## Calculated band gaps of crystals of space group P-6m2

In this table you will find 8 crystals of space group P-6m2. I computed their band gaps with vdW-DF-cx, running SIESTA 5.4.2. The crystal structures had been relaxed beforehand with a different method, r2SCAN. The mean atomic mass in the table is not a result of the calculations. It follows directly from the formula.

```
crystal    band gap (eV)  mean atomic mass (u)
Sc2AlBiO6           1.99                 42.19
YSc2AlO6            3.39                 30.18
In7Ag               0.00                113.95
CrMoP2              0.00                 52.47
TaNbN2              0.00                 75.47
Sc2AlInO6           2.43                 32.77
KCaCO3F             4.58                 22.60
LuSc2AlO6           3.38                 38.79
```

As a rough rule, the higher the mean atomic mass, the smaller the band gap, with some exceptions. Compare LuSc2AlO6 and Sc2AlInO6. The mean atomic mass is 38.79 u for LuSc2AlO6 and 32.77 u for Sc2AlInO6, the band gap 3.38 eV and 2.43 eV. Here the crystal with the higher mean atomic mass has the larger band gap, contrary to the trend. Of the crystals in the table, 5 contain oxygen. Their mean band gap is 3.15 eV, against 0.00 eV for the remaining ones. I should add that calculations of this kind cannot show whether every crystal here can be made. Some exist only on paper.